## Lattice parameter b, mean nearest-neighbour distance and lattice parameter c across crystals of space group Pmmn that contain sulfur

Below are calculated lattice parameter b, mean nearest-neighbour distance and lattice parameter c for 8 crystals of space group Pmmn that contain sulfur. Method: PET-MAD-S 1.6, program: UPET.

| crystal | b (Å) | mean nearest-neighbour distance (Å) | c (Å) |
|---|---|---|---|
| Pb2TeS | 6.321 | 3.03 | 8.871 |
| SnPbTeS | 6.212 | 2.98 | 8.832 |
| Hg2TeS | 6.037 | 2.78 | 8.200 |
| HgTe4S | 8.421 | 2.78 | 7.455 |
| Cd2TeS | 5.796 | 2.77 | 8.242 |
| CdPbS2 | 5.833 | 2.75 | 8.075 |
| MgPbS2 | 5.748 | 2.67 | 8.038 |
| ZnPbS2 | 5.793 | 2.58 | 7.905 |

On the whole, mean nearest-neighbour distance goes up with lattice parameter b: where the lattice parameter b is larger, the mean nearest-neighbour distance tends to be larger too. HgTe4S and SnPbTeS go against this. HgTe4S has the larger lattice parameter b of the two (8.421 Å against 6.212 Å), yet its mean nearest-neighbour distance is smaller: 2.78 Å against 2.98 Å. Pb2TeS has the largest mean nearest-neighbour distance in the table at 3.03 Å, and ZnPbS2 the smallest at 2.58 Å.